# Computed values of defect formation energy and gap between filled and empty levels, point defects in crystals that contain mercury

Here you find 11 point defects in crystals that contain mercury, each with its defect formation energy and gap between filled and empty levels. These numbers come from PBE calculations run in the unnamed plane-wave code.

| crystal | crystal structure | defect | defect formation energy (eV) | gap between filled and empty levels (eV) |
|---|---|---|---|---|
| Mg2ZnHgO4 | Amm2 | Zn-on-Hg antisite, cell of 32 atoms | -2.6 | 0.888 |
| ZnHgO2 | P3m1 | O vacancy (4-fold site), cell of 35 atoms | 2.2 | 0.460 |
| Zn4Cd3HgSe8 | R3m | Cd interstitial, cell of 33 atoms | 1.4 | 0.148 |
| CdHg2Se3 | P3m1 | Hg-on-Se antisite (next to 4 Hg), cell of 24 atoms | 1.5 | 0.121 |
| Cu2HgSnSe4 | I-42m | Cu vacancy, cell of 31 atoms | 0.5 | 0.000 |
| ZnHg2SeS2 | P3m1 | Hg-on-Zn antisite, cell of 24 atoms | 1.0 | 0.000 |
| Cd2Hg3Te3Se2 | Cm | Hg vacancy (site 3 of 3), cell of 29 atoms | 1.8 | 0.000 |
| Hg2TeS | P-4m2 | Te-on-Hg antisite, −0.5% biaxial strain in the (001) plane, cell of 32 atoms | 1.6 | 0.000 |
| CdHgTeSe | P3m1 | F interstitial, cell of 37 atoms | -1.7 | 0.000 |
| Cd4Hg2Se5S | Cm | Cd vacancy (site 1 of 4), cell of 35 atoms | 3.0 | 0.000 |
| Cd2Hg2Te3Se | R3m | Te-on-Hg antisite (next to 3 Se and 1 Te), cell of 32 atoms | 1.5 | 0.000 |

Looking at the defect formation energy column, the values range from -2.6 eV for the Zn-on-Hg antisite in Mg2ZnHgO4 up to 3.0 eV for the Cd vacancy in Cd4Hg2Se5S. If you sort the crystals by gap between filled and empty levels, the defect formation energy does not rise or fall in any clear pattern.